Calculations with PBEsol in SIESTA 5.4.2 provide the formation energy and minimum direct gap of 8 crystals of space group P-4m2 that contain nitrogen, which are given in the table below. Unlike the other columns, the mean atomic mass is not calculated but taken from the formula.

```
crystal     mean atomic mass (u)  formation energy (eV/atom)  minimum direct gap (eV)
B2PN                        16.7                     -0.5221                    0.322
Li12MoTeN8                  19.0                     -0.7016                    2.638
RbTiCuN2                    45.0                     -0.8325                    1.282
KTiCuN2                     35.7                     -0.8520                    1.372
Li12CrMoN8                  15.6                     -0.9253                    1.934
Li12WMoN8                   21.6                     -0.9721                    2.898
YGaN2                       46.7                     -1.0998                    1.748
GaAl3N4                     25.8                     -1.4001                    3.243
```

The formation energy ranges from -1.4001 eV/atom for GaAl3N4 to -0.5221 eV/atom for B2PN. The formation energy and the minimum direct gap tend to move in opposite directions: where the formation energy is higher, the minimum direct gap is usually smaller. Li12MoTeN8 and KTiCuN2 form an exception: with formation energy values of -0.7016 eV/atom and -0.8520 eV/atom, the minimum direct gap of Li12MoTeN8 (2.638 eV) is larger than that of KTiCuN2 (1.372 eV).